This table gives calculated values of the minimum direct gaps for 15 crystals that contain oxygen. The calculations used PBE0@PBE as implemented in GPAW. The geometries come from an earlier relaxation with PBE. Mean atomic masses are given for reference. They follow from the chemical formulas and are not results of the calculations.

| crystal | minimum direct gap (eV) | mean atomic mass (u) |
|---|---|---|
| Ta2O5 (Cmmm) | 5.2 | 63.13 |
| KTa2HO6 (R3) | 6.3 | 49.80 |
| YNbO4 (P-4m2) | 4.7 | 40.97 |
| Rb2SnO2 (P2_12_12_1) | 3.8 | 64.33 |
| Li7AgO4 (R-3m) | 4.8 | 18.37 |
| Li7AuO4 (R-3m) | 5.0 | 25.80 |
| Na5AuSO2 (P4/mmm) | 4.2 | 41.78 |
| Na6PbO5 (I4mm) | 3.2 | 35.43 |
| BaLaInO4 (I4mm) | 5.8 | 65.01 |
| Al6Cd4SO12 (I-43m) | 5.1 | 36.33 |
| Hf8O13 (R-3) | 2.1 | 77.90 |
| ZrHf3O8 (Pmm2) | 7.2 | 62.89 |
| BaSrZr2O6 (P4/mmm) | 6.1 | 50.34 |
| TaNbO5 (I4mm) | 3.8 | 50.55 |
| Sr2Zr2Se3O3 (Pmmm) | 2.6 | 64.26 |

The largest minimum direct gap in the table belongs to ZrHf3O8 (7.2 eV), the smallest to Hf8O13 (2.1 eV). The minimum direct gap does not follow the mean atomic mass in any clear way for these crystals. A similar mean atomic mass does not guarantee a similar minimum direct gap. BaSrZr2O6 (50.34 u) and TaNbO5 (50.55 u) are close in mean atomic mass, yet their minimum direct gap is 6.1 eV and 3.8 eV.